The table lists the distance to the site's neighbours and change in volume per atom of 11 point defects in crystals that contain zinc, calculated with MACE-MPA-0+D3(BJ) in MACE 0.3.16.

| crystal | crystal structure | defect | mean distance to neighbours (Å) | change in volume (%) |
|---|---|---|---|---|
| ZnGa2O4 | spinel | Pb-doped, cell of 28 atoms | 2.21 | 4.20 |
| Zn4SiSnO8 | I-4 | In-doped, cell of 28 atoms | 2.10 | 1.89 |
| Zn2CdHgTe2Se2 | Pm | 12.5% Sb | 2.95 | 1.89 |
| ZnIn2SnAs4 | I-42m | Cd-doped, cell of 32 atoms | 2.64 | 1.37 |
| ZnTe | zinc blende | Li-doped, cell of 32 atoms | 2.65 | 0.81 |
| ZnSiO3 | R32 | Al-doped, cell of 40 atoms | 1.92 | 0.80 |
| ZnIn4CdO8 | F-43m | 6.25% N | 2.14 | 0.65 |
| MgZn3O4 | Pm | 25% N | 1.99 | 0.56 |
| MgZn2O3 | R3 | Al-doped, cell of 24 atoms | 1.80 | −0.48 |
| ZnBeO2 | P3m1 | Li-doped, cell of 36 atoms | 1.89 | −0.86 |
| ZnAlInO4 | Imma | Ni-doped, cell of 28 atoms | 2.04 | −2.46 |

There is a tendency for the distance to the site's neighbours to be larger when the change in volume per atom is larger. In-doped Zn4SiSnO8 and Li-doped ZnTe go against this tendency. In-doped Zn4SiSnO8 has the larger change in volume per atom (1.89 % against 0.81 %), yet its distance to the site's neighbours is smaller: 2.10 Å against 2.65 Å. Of all entries, Pb-doped ZnGa2O4 has the largest change in volume per atom (4.20 %) and Ni-doped ZnAlInO4 the smallest change in volume per atom (−2.46 %). The change in volume per atom hardly separates Li-doped ZnTe (0.81 %) from Al-doped ZnSiO3 (0.80 %). Their distances to the site's neighbours, 2.65 Å and 1.92 Å, are clearly apart.